Below are 10 crystals of four elements. Their band gaps come from calculations with WC in Quantum ESPRESSO. Before these calculations, the structures had been relaxed with a different method, r2SCAN. We did not calculate the mean atomic mass. It comes directly from the formula of each crystal. The band gaps here come from WC. These are usually smaller than measured band gaps. These calculations do not show whether all of these crystals can be made. Some of them exist only on paper.

| crystal | structure | band gap (eV) | mean atomic mass (u) |
|---|---|---|---|
| LaYMgO4 | I4mm | 2.689 | 45.16 |
| Si3Ge2PbC2 | Cmm2 | 0.000 | 57.59 |
| TiVW2N2 | C222_1 | 0.000 | 82.42 |
| TaNb3As2P2 | C2 | 0.000 | 83.93 |
| Sc2AlBiO6 | R3 | 2.756 | 42.19 |
| AlGaB4N6 | Pm | 2.783 | 18.67 |
| TaNbAl2O8 | P2 | 3.305 | 37.98 |
| AlGa2InP4 | P-42m | 1.294 | 50.64 |
| TaNb2Al7Ni2 | Cm | 0.000 | 56.09 |
| BePb2SeS2 | P3m1 | 0.596 | 94.42 |

Taking only the 3 crystals that contain oxygen, the mean band gap is 2.917 eV. Taking all the others, it is 0.668 eV. The band gap and the mean atomic mass tend to move in opposite directions. A crystal with a larger band gap usually has a lower mean atomic mass. Compare BePb2SeS2 with Si3Ge2PbC2. The band gap is larger for BePb2SeS2 (0.596 eV) than for Si3Ge2PbC2 (0.000 eV). But the mean atomic mass of BePb2SeS2 (94.42 u) is higher than that of Si3Ge2PbC2 (57.59 u).